### Computed mean nearest-neighbour distance and electron affinity for a set of sheets that contain hafnium

This entry collects the mean nearest-neighbour distance and electron affinity of 8 sheets that contain hafnium. The values are results of PBE calculations performed with the unnamed code.

```
crystal	mean nearest-neighbour distance (Å)	electron affinity (eV)
HfSn3Se2S6	2.6147	5.864
ZrHfSiGeTe8	2.7314	3.973
ZrHf2Se4S2	2.6122	5.082
HfS2	2.5568	5.098
HfSe2	2.6886	4.933
Hf3SnS8	2.5669	6.433
HfSnS4	2.5654	6.261
HfTe2	2.9006	4.723
```

In general, a larger electron affinity is accompanied by a smaller mean nearest-neighbour distance, though the relation is not strict. The tendency does not hold for Hf3SnS8 and HfS2. With an electron affinity of 6.433 eV, Hf3SnS8 lies above HfS2 at 5.098 eV, yet the mean nearest-neighbour distance of Hf3SnS8 is larger, with 2.5669 Å against 2.5568 Å. Of the crystals in the table, HfTe2 has the largest mean nearest-neighbour distance, at 2.9006 Å, and HfS2 the smallest, at 2.5568 Å.